**Band gap, shear modulus and basal-plane thermal expansion coefficient at 300 K for a set of crystals that contain lithium**

For each of 7 crystals that contain lithium the table gives band gap, shear modulus and basal-plane thermal expansion coefficient at 300 K from PBEsol calculations run in Quantum ESPRESSO 7.5. Expect PBEsol band gaps to be smaller than measured band gaps, as is usual for this method.

| crystal | band gap (eV) | shear modulus (GPa) | basal-plane thermal expansion coefficient at 300 K (×10⁻⁶/K) |
|---|---|---|---|
| LiIr (WC type) | 0.000 | 67 | 5.8 |
| LiNbO2 (P6_3/mmc) | 1.667 | 109 | 7.7 |
| LiNbO3 (P6_3) | 3.185 | 91 | 9.2 |
| BaLiAs (P-6m2) | 0.520 | 24 | 17.0 |
| LiYTe2 (R-3m) | 0.701 | 22 | 18.4 |
| LiMg (WC type) | 0.000 | 9 | 24.1 |
| CsLiSe (P4/nmm) | 2.403 | 13 | 31.8 |

The highest shear modulus belongs to LiNbO2, at 109 GPa, and the lowest shear modulus to LiMg, at 9 GPa. Sorting by shear modulus roughly reverses the order by basal-plane thermal expansion coefficient at 300 K, with smaller basal-plane thermal expansion coefficients at 300 K mostly among crystals of higher shear modulus. An exception: LiNbO2 has a higher shear modulus than LiIr (109 GPa against 67 GPa), yet its basal-plane thermal expansion coefficient at 300 K is larger (7.7 ×10⁻⁶/K against 5.8 ×10⁻⁶/K).